Maximum gap near the Fermi level and defect formation energy of point defects in crystals that contain sulfur

For 12 point defects in crystals that contain sulfur, the maximum gap near the Fermi level and defect formation energy were calculated with PBE, using VASP 6.6.1. The results are given in the following table.

| crystal | crystal structure | defect | max. gap near the Fermi level (eV) | defect formation energy (eV) |
|---|---|---|---|---|
| KNaH2S2 | Pm | K interstitial, cell of 37 atoms | 2.9 | 0.716 |
| KCrP2S7 | C2 | S vacancy (site 4 of 4), cell of 32 atoms | 1.1 | 1.052 |
| Mg2PbS3O12 | P6_3/m | H interstitial, cell of 37 atoms | 3.2 | 2.565 |
| Zn3Se2S | P3m1 | Cu interstitial, cell of 25 atoms | 0.9 | 2.470 |
| ZnCdSeS | P3m1 | Se vacancy (next to 3 Cd and 1 Zn), cell of 31 atoms | 1.1 | 2.016 |
| Tl3AsSe2S | Cm | S-on-Se antisite, cell of 28 atoms | 1.0 | 0.026 |
| Zn3SeS2 | Cm | S-on-Se antisite, +1.2% biaxial strain in the (11-20) plane, cell of 24 atoms | 1.4 | -0.197 |
| CsGaS2 | C2/c | Ga vacancy, cell of 31 atoms | 2.4 | 4.018 |
| Mg3HgSe2S2 | Pmm2 | S-on-Se antisite (next to 2 Hg and 2 Mg), cell of 32 atoms | 1.4 | -0.130 |
| Cd2SeS | Pm | S vacancy (site 4 of 4), cell of 31 atoms | 1.1 | 2.454 |
| Zn2BeTeS2 | Imm2 | Te-on-S antisite (next to 4 Zn), cell of 30 atoms | 1.5 | 1.024 |
| Sc2ZnS4 | spinel | S vacancy, cell of 27 atoms | 0.9 | 3.436 |

Within this set, the maximum gap near the Fermi level gives no clear indication of the defect formation energy. Of the crystals listed, 6 contain selenium. Their mean maximum gap near the Fermi level is 1.1 eV, while that of the others is 2.0 eV. The defects are neutral, and their energies refer to atoms exchanged with the pure elements.